### Lattice parameter a and density in a set of crystals of space group P3m1 that contain tin

Listed here are 17 crystals of space group P3m1 that contain tin together with their lattice parameter a and density. The values come from LAK calculations run in VASP. The mean atomic mass in the table follows from the chemical formula alone.

```json
[
  {"crystal": "Si3Sn2Pb3", "mean atomic mass (u)": 118, "a (Å)": 4.48, "density (g/cm³)": 5.90},
  {"crystal": "SiGeSn2", "mean atomic mass (u)": 85, "a (Å)": 4.35, "density (g/cm³)": 4.77},
  {"crystal": "InAuPd3Sn", "mean atomic mass (u)": 125, "a (Å)": 4.69, "density (g/cm³)": 11.23},
  {"crystal": "Si5Sn3", "mean atomic mass (u)": 62, "a (Å)": 4.14, "density (g/cm³)": 3.97},
  {"crystal": "CuAuSn2", "mean atomic mass (u)": 124, "a (Å)": 4.35, "density (g/cm³)": 9.31},
  {"crystal": "Si3Sn", "mean atomic mass (u)": 51, "a (Å)": 4.06, "density (g/cm³)": 3.49},
  {"crystal": "Ta4PtSnC4", "mean atomic mass (u)": 109, "a (Å)": 3.61, "density (g/cm³)": 11.06},
  {"crystal": "Si2Sn", "mean atomic mass (u)": 58, "a (Å)": 4.16, "density (g/cm³)": 3.79},
  {"crystal": "SiSn3", "mean atomic mass (u)": 96, "a (Å)": 4.51, "density (g/cm³)": 4.84},
  {"crystal": "Si3Ge2Sn", "mean atomic mass (u)": 58, "a (Å)": 4.09, "density (g/cm³)": 3.98},
  {"crystal": "SnC", "mean atomic mass (u)": 65, "a (Å)": 3.60, "density (g/cm³)": 6.56},
  {"crystal": "InNiAu2Sn", "mean atomic mass (u)": 137, "a (Å)": 4.57, "density (g/cm³)": 10.64},
  {"crystal": "Si3SnC4", "mean atomic mass (u)": 31, "a (Å)": 3.22, "density (g/cm³)": 4.38},
  {"crystal": "Si3Ge3Sn2", "mean atomic mass (u)": 67, "a (Å)": 4.14, "density (g/cm³)": 4.37},
  {"crystal": "Si5Sn7", "mean atomic mass (u)": 81, "a (Å)": 4.37, "density (g/cm³)": 4.50},
  {"crystal": "Ge3Sn2C3", "mean atomic mass (u)": 61, "a (Å)": 3.64, "density (g/cm³)": 5.75},
  {"crystal": "GeSnC4", "mean atomic mass (u)": 40, "a (Å)": 3.23, "density (g/cm³)": 5.61}
]
```

- Crystals with a higher mean atomic mass tend to have a larger lattice parameter a as well.
- The trend does not hold for Ta4PtSnC4 and Si2Sn. Although Ta4PtSnC4 has a higher mean atomic mass (109 u versus 58 u), its lattice parameter a is smaller, at 3.61 Å compared with 4.16 Å.
- The same kind of exception appears for SnC and Si3Ge2Sn. Of the two, SnC has the higher mean atomic mass, 65 u against 58 u, but its lattice parameter a is smaller: 3.60 Å against 4.09 Å for Si3Ge2Sn.
- The lattice parameter a ranges from 3.22 Å for Si3SnC4 to 4.69 Å for InAuPd3Sn.